Minimum direct gap, electron affinity and ionisation energy across a set of films that contain silicon

We start from 13 films that contain silicon. For each of them the table gives the minimum direct gap, electron affinity and ionisation energy, calculated at the LDA level with SIESTA 5.4.2. Each crystal structure was first relaxed with PBEsol, and the calculations started from these geometries.

| crystal | crystal structure | film | minimum direct gap (eV) | electron affinity (eV) | ionisation energy (eV) |
|---|---|---|---|---|---|
| Si5Ge(100) | I-4m2 | 5.8 Å, H-capped | 1.41 | 3.459 | 4.9 |
| SiC(10-10) | P6_3mc | 8.0 Å, H-capped | 2.70 | 2.458 | 5.2 |
| MgSiO3(100) | C2/m | 5.2 Å | 2.79 | 3.854 | 6.6 |
| SiGe3(10-11) | R-3m | 3.4 Å, H-capped | 2.08 | 3.140 | 5.2 |
| Si2CN4(100) | Aea2 | 11.0 Å | 3.62 | 3.248 | 6.8 |
| Si2Ge(11-20) | P-3m1 | 7.8 Å, H-capped | 1.15 | 3.561 | 4.7 |
| Si2GeN4(010) | P2_1/m | 5.9 Å | 1.60 | 4.748 | 6.4 |
| HfSiO4(110) | I4_1/amd | 4.6 Å | 3.89 | 4.207 | 8.1 |
| Si3Sn(11-20) | P3m1 | 4.0 Å, H-capped | 2.97 | 2.897 | 5.6 |
| Si2Ge3Sn(11-20) | P3m1 | 4.1 Å, H-capped | 2.09 | 3.116 | 5.1 |
| SiGeO4(010) | P2_1/c | 8.6 Å | 2.80 | 5.769 | 8.6 |
| TiPdSi2(010) | Pmc2_1 | 4.8 Å | 0.19 | 4.609 | 4.8 |
| Si3Ge(11-20) | P3m1 | 3.9 Å, H-capped | 3.11 | 2.809 | 5.7 |

The minimum direct gap is largest for HfSiO4(110), at 3.89 eV, and smallest for TiPdSi2(010), at 0.19 eV. Crystals with a larger minimum direct gap mostly have a higher ionisation energy as well, although this is a tendency rather than a strict rule. Compare SiC(10-10) with Si2GeN4(010). Although SiC(10-10) has the larger minimum direct gap of the two (2.70 eV against 1.60 eV), its ionisation energy of 5.2 eV is lower than the 6.4 eV of Si2GeN4(010). Si2CN4(100) and SiGeO4(010) likewise do not follow the pattern, because Si2CN4(100) combines the larger minimum direct gap (3.62 eV versus 2.80 eV) with an ionisation energy that is lower (6.8 eV versus 8.6 eV). Although MgSiO3(100) and SiGeO4(010) agree closely in minimum direct gap (2.79 eV and 2.80 eV), the ionisation energy of MgSiO3(100) is 6.6 eV and that of SiGeO4(010) is 8.6 eV. Split the table into the 3 crystals that contain oxygen and the rest. The mean minimum direct gap is 3.16 eV in the first group and 2.09 eV in the second.